### Maximum atomic spin moments of crystals that contain oxygen

r2SCAN calculations in VASP 6.6.1 supplied the maximum atomic spin moments of the 12 crystals that contain oxygen in the following table. Before these calculations, all structures were relaxed with PBE+U. The mean atomic mass is not a calculated result. It follows directly from the chemical formula.

| crystal | max. spin moment of an atom (μB) | mean atomic mass (u) |
|---|---|---|
| Na2VP2O8 (P4bm) | 1.05 | 22.07 |
| MnNi2B2O6 (Pnnm) | 4.54 | 26.36 |
| MgMn3NiO8 (R-3m) | 2.97 | 28.91 |
| CaMnCo4O8 (F-43m) | 4.37 | 32.77 |
| Li2Mn3BiO8 (R-3m) | 3.75 | 36.83 |
| CaLaV3O7 (P2_1) | 1.86 | 36.98 |
| Na3CoAg3O4 (P6_3mc) | 2.60 | 46.86 |
| Fe2Te3O8 (C2/c) | 3.64 | 47.88 |
| NiWO4 (P2/c) | 1.68 | 51.09 |
| RbNiRe2O8 (P-3) | 1.43 | 53.71 |
| TlNiAsO4 (C2/c) | 1.68 | 57.43 |
| Ba3Ta2CrO9 (C2/m) | 3.64 | 64.66 |

As far as this table goes, the mean atomic mass does not follow the maximum atomic spin moment in any clear way. Averaged over the 4 crystals that contain manganese, the maximum atomic spin moment is 3.91 μB, against 2.20 μB for the others. The maximum atomic spin moment ranges from 1.05 μB for Na2VP2O8 to 4.54 μB for MnNi2B2O6.